For 13 crystals of space group I-4m2, the table gives the lattice parameter a and minimum optical phonon frequency. These are calculated values, obtained with PBEsol+D3 in SIESTA 5.4.2. The column with the mean atomic mass needs no calculation, since it follows from the formula.

```
crystal      a (Å)  min. optical phonon at Γ (cm⁻¹)  mean atomic mass (u)
Ga3SbAs2    4.1235                               55                 80.13
RbMg2AsSe   4.6495                               43                 57.59
Mg2HgTe2Se  4.5113                               18                 97.23
Ga3As2P     3.9586                               70                 65.00
Ga3As2N     3.7525                               59                 62.17
Cd2HgTe2Se  4.5082                               19                126.60
Al2GaAs3    4.0176                               77                 58.08
Cd5TeSe2S2  4.2599                               20                 91.17
GaIn2Sb3    4.5130                               35                110.77
Zn3Te2S     4.1094                               44                 80.57
Cd2PbS3     4.2145                               13                 88.03
Mg3Te2S     4.3904                               46                 60.03
GaIn2As3    4.2065                               46                 87.35
```

Of all the crystals listed, Al2GaAs3 has the highest minimum optical phonon frequency (77 cm⁻¹) and Cd2PbS3 the lowest (13 cm⁻¹). As a rule, the minimum optical phonon frequency is lower where the mean atomic mass is higher, with some exceptions. The trend does not hold for Ga3SbAs2 and RbMg2AsSe. With 80.13 u against 57.59 u, Ga3SbAs2 has the higher mean atomic mass, and still its minimum optical phonon frequency, at 55 cm⁻¹, is higher than that of RbMg2AsSe, at 43 cm⁻¹. A second exception is GaIn2Sb3 against Cd2PbS3: GaIn2Sb3 has the higher mean atomic mass (110.77 u against 88.03 u), yet its minimum optical phonon frequency of 35 cm⁻¹ is higher than the 13 cm⁻¹ of Cd2PbS3. Crystals that contain cadmium, 3 in this table, average 17 cm⁻¹ in minimum optical phonon frequency, while the others average 49 cm⁻¹.